Crystals that contain hafnium: density and volume per atom

Calculated density and volume per atom for 8 crystals that contain hafnium. Method: PBE. Code: VASP. Mean atomic mass here is a formula value, not an output of the runs.

| crystal | structure | density (g/cm³) | mean atomic mass (u) | volume per atom (Å³) |
|---|---|---|---|---|
| Hf2TaN4 | Cmmm | 11.10 | 84.9 | 12.7 |
| Hf2TaN4 | C2/m | 11.24 | 84.9 | 12.5 |
| Hf3F | P4/mmm | 12.13 | 138.6 | 19.0 |
| YHf2Ge3 | P6/mmm | 8.55 | 110.6 | 21.5 |
| Hf3Te | ReO3 type | 7.40 | 165.8 | 37.2 |
| Hf2O3 | P2_12_12 | 11.24 | 81.0 | 12.0 |
| Hf2F | P6/mmm | 10.71 | 125.3 | 19.4 |
| HfWS4 | P-43m | 5.36 | 81.8 | 25.4 |

Hf3Te has the largest volume per atom in the table, 37.2 Å³. Hf2O3 has the smallest, 12.0 Å³. Density and volume per atom tend to move in opposite directions here. There are exceptions.

Compare Hf3F and Hf2TaN4 (C2/m). Hf3F has the higher density, 12.13 g/cm³ against 11.24 g/cm³. But its volume per atom is larger, 19.0 Å³ against 12.5 Å³. Mean atomic mass: 138.6 u for Hf3F, 84.9 u for Hf2TaN4 (C2/m). Density is mean atomic mass over volume per atom. So Hf3F is denser than Hf2TaN4 (C2/m), although its volume per atom is larger.